This table gives calculated values of the lattice parameter c and density for 6 crystals of space group P4/n. The calculations used MACE-MPA-0 and were carried out in MACE 0.3.16. Unlike the other quantities, the mean atomic mass is determined by the formula alone and was not calculated.

\begin{tabular}{lrrr}
\hline
crystal & c (Å) & mean atomic mass (u) & density (g/cm³) \\
\hline
SrCaZrTiO6 & 8.153 & 36.3 & 4.65 \\
WMoO6 & 7.988 & 47.0 & 5.42 \\
Sc2ReO5 & 5.407 & 44.5 & 6.42 \\
LaScAlBiO6 & 7.908 & 51.6 & 6.99 \\
Y2ReO5 & 5.806 & 55.5 & 7.02 \\
La2ReO5 & 6.163 & 68.0 & 7.56 \\
\hline
\end{tabular}

- The density ranges from 4.65 g/cm³ for SrCaZrTiO6 to 7.56 g/cm³ for La2ReO5.
- As a rule, though with some deviations, the crystals whose mean atomic mass is higher are also those whose density is higher.
- WMoO6 and Sc2ReO5 do not follow the tendency. The mean atomic mass is 47.0 u for WMoO6 and 44.5 u for Sc2ReO5, so higher for WMoO6, while the density of WMoO6 (5.42 g/cm³) is lower than that of Sc2ReO5 (6.42 g/cm³).
- The lower density of WMoO6 compared with Sc2ReO5, despite its heavier atoms, follows from its greater volume per atom, 14.39 Å³ as opposed to 11.52 Å³. Density being mean atomic mass over volume per atom, the additional space more than compensates for the greater mass.
- Taken as a group, the 3 crystals that contain rhenium reach a mean density of 7.00 g/cm³. The mean for the rest of the table is 5.69 g/cm³.